With UPET, the mean nearest-neighbour distance, density and formation energy were computed at the PET-OMat-S level for 18 crystals of space group Fmmm, which are collected in the following table. The mean atomic mass is not a calculated result but follows directly from the chemical formula.

| crystal | mean atomic mass (u) | mean nearest-neighbour distance (Å) | density (g/cm³) | formation energy (eV/atom) |
|---|---|---|---|---|
| TaW4 | 183 | 2.75 | 18.430 | -0.0450 |
| Ti3NbMn4 | 57 | 2.59 | 6.980 | -0.2655 |
| CoRu2 | 87 | 2.55 | 10.800 | 0.4456 |
| NbMnB | 53 | 2.32 | 7.591 | -0.1802 |
| WMo6 | 109 | 2.74 | 11.371 | -0.0019 |
| Fe2Ru | 71 | 2.48 | 9.237 | 0.1706 |
| Ta2WMo2 | 148 | 2.74 | 14.601 | -0.0753 |
| MnFe3Co2Ni2 | 57 | 2.47 | 8.169 | -0.0089 |
| ScAlIn2N4 | 45 | 2.19 | 6.401 | -0.5501 |
| HfNbC2 | 74 | 2.27 | 10.281 | -0.7868 |
| CoRuB | 57 | 2.23 | 9.339 | -0.1319 |
| Pb4Te2SeS | 149 | 3.11 | 7.764 | -0.4653 |
| MgAl3B8 | 16 | 1.95 | 3.044 | -0.0742 |
| Ta2W | 182 | 2.77 | 17.288 | -0.0347 |
| AgMo4 | 98 | 2.71 | 10.115 | 0.1945 |
| MnFe2 | 56 | 2.44 | 8.213 | 0.0503 |
| Zr2CN | 52 | 2.31 | 6.864 | -1.4178 |
| TaMo4 | 113 | 2.73 | 11.556 | -0.0512 |

In general, a higher mean atomic mass goes with a larger mean nearest-neighbour distance in this table, although the relation does not hold for every pair. One deviation is found for HfNbC2 and Ti3NbMn4. The mean atomic mass is 74 u for HfNbC2 and 57 u for Ti3NbMn4, while the mean nearest-neighbour distance is 2.27 Å and 2.59 Å, so the mean nearest-neighbour distance of HfNbC2 is smaller despite its higher mean atomic mass. Among the listed crystals, the mean nearest-neighbour distance of Pb4Te2SeS is largest and that of MgAl3B8 is smallest, with 3.11 Å and 1.95 Å respectively.